The table below lists the density, density of states near the Fermi level and lattice parameter a of 6 crystals of space group Pm-3 that contain gallium, as calculated with PBEsol in GPAW 26.7.0. It should be kept in mind that the mean atomic mass depends only on the formula and is not a computed result.

| crystal | mean atomic mass (u) | density (g/cm³) | DOS within 0.2 eV of the Fermi level (states/eV per atom) | a (Å) |
|---|---|---|---|---|
| Cr6AlGa | 51 | 7.2 | 0.659 | 4.5475 |
| V6GaSi | 50 | 6.4 | 1.632 | 4.7011 |
| V6GaGe | 56 | 7.0 | 1.621 | 4.7299 |
| AlGaMo6 | 84 | 9.4 | 0.443 | 4.9182 |
| AlGaW6 | 150 | 16.4 | 0.394 | 4.9552 |
| Nb6AlGa | 82 | 8.1 | 1.391 | 5.1283 |

The density of states near the Fermi level ranges from 0.394 states/eV per atom for AlGaW6 to 1.632 states/eV per atom for V6GaSi. A tendency can be seen in the table: where the density is higher, the density of states near the Fermi level is usually lower. Exceptions do occur. For Nb6AlGa, a density of 8.1 g/cm³ is found together with a density of states near the Fermi level of 1.391 states/eV per atom, and for Cr6AlGa, a density of 7.2 g/cm³ together with a density of states near the Fermi level of 0.659 states/eV per atom. Thus Nb6AlGa has the higher density, but its density of states near the Fermi level is higher.